Crystals that contain selenium, band gap, minimum optical phonon frequency, maximum zone-centre phonon frequency without LO shift and mean nearest-neighbour distance

This entry lists 6 crystals that contain selenium together with their band gap, minimum optical phonon frequency, maximum zone-centre phonon frequency without LO shift and mean nearest-neighbour distance, which I obtained from PBEsol calculations in Quantum ESPRESSO 7.5.

| crystal | band gap (eV) | min. optical phonon at Γ (cm⁻¹) | max. phonon at Γ, no LO shift (cm⁻¹) | mean nearest-neighbour distance (Å) |
|---|---|---|---|---|
| ZrSe2 (fluorite) | 0.00 | 128.4 | 155.0 | 2.82 |
| BaCu2Se2 (I4/mmm) | 0.25 | 55.9 | 184.3 | 2.65 |
| Hg4Se3S (P3m1) | 0.00 | 19.1 | 245.3 | 2.62 |
| PdSe (P4_2/mmc) | 0.00 | 87.9 | 276.0 | 2.43 |
| AuIrSe2 (R-3m) | 0.51 | 64.2 | 279.6 | 2.43 |
| NbAg3Se4 (P-43m) | 1.39 | 43.6 | 281.9 | 2.52 |

There is a tendency for the maximum zone-centre phonon frequency without LO shift to be higher in crystals whose band gap is larger, but it does not hold for every pair. An exception I find is BaCu2Se2, whose band gap (0.25 eV) is larger than that of PdSe (0.00 eV) while its maximum zone-centre phonon frequency without LO shift (184.3 cm⁻¹) is lower than that of PdSe (276.0 cm⁻¹).